Elemental crystals compared by Fermi velocity, Drude plasma energy and mean nearest-neighbour distance

The table below lists the Fermi velocity, Drude plasma energy and mean nearest-neighbour distance of 8 elemental crystals, all calculated with optB88-vdW in VASP.

```
crystal  structure  mean Fermi velocity (×10⁵ m/s)  Drude plasma energy (eV)  mean nearest-neighbour distance (Å)
Ti          P6/mmm                           2.230                       3.2                                 2.69
Ca             fcc                           3.334                       3.8                                 3.85
Hf             fcc                           4.697                       6.5                                 3.15
Li             bcc                           8.336                       6.7                                 2.97
Zr             fcc                           4.936                       6.7                                 3.19
Tc             hcp                           5.210                       8.1                                 2.71
Os             hcp                           7.542                       8.4                                 2.70
Ta             bcc                           5.883                       8.9                                 2.87
```

- No crystal here exceeds Ta in Drude plasma energy, which reaches 8.9 eV, and none falls below Ti, at 3.2 eV.
- As a rule of thumb, the Drude plasma energy follows the Fermi velocity here. A crystal whose Fermi velocity is higher mostly has a Drude plasma energy that is higher.
- One exception is Li. Its Fermi velocity of 8.336 ×10⁵ m/s is higher than the 5.883 ×10⁵ m/s of Ta, but its Drude plasma energy, at 6.7 eV, is lower than that of Ta, at 8.9 eV.